### Calculated transverse speed of sound and minimum optical phonon frequency of crystals of space group P-4m2

For each of 14 crystals of space group P-4m2, the file records the transverse speed of sound and minimum optical phonon frequency as calculated with PET-OMat-S using UPET.

```
crystal      transverse speed of sound (km/s)  min. optical phonon at Γ (cm⁻¹)
Co2CuAg3Sn2                             1.602                             31.8
InAuP2                                  1.690                             69.5
CdHgS2                                  1.704                             36.6
ZnHgSe2                                 1.722                             18.9
FeNi3CuPt3                              2.323                             87.1
Fe3Co3Pb2C2                             2.421                             76.5
Ga2SbAs                                 2.514                             64.6
Fe2Co3Cu3                               2.820                            138.8
Hf2CoNi3Si4                             2.920                             85.8
Y2AlInN4                                2.975                            101.0
SiGe3                                   3.286                             88.4
Mg2Co3Ni3C2                             3.514                            110.3
TiSi3C4                                 5.037                            169.0
Li12CrMoN8                              5.052                            161.7
```

There is a broad tendency for a higher minimum optical phonon frequency to go with a higher transverse speed of sound. One counter-example is Fe2Co3Cu3, whose minimum optical phonon frequency of 138.8 cm⁻¹ is higher than the 88.4 cm⁻¹ of SiGe3. Even so, its transverse speed of sound is lower, at 2.820 km/s compared with 3.286 km/s. The same holds for InAuP2 compared with ZnHgSe2: although the minimum optical phonon frequency of InAuP2 (69.5 cm⁻¹) is higher than that of ZnHgSe2 (18.9 cm⁻¹), the transverse speed of sound of InAuP2 is lower, at 1.690 km/s against 1.722 km/s. At 169.0 cm⁻¹, the minimum optical phonon frequency of TiSi3C4 is the highest in the table, whereas that of ZnHgSe2, at 18.9 cm⁻¹, is the lowest.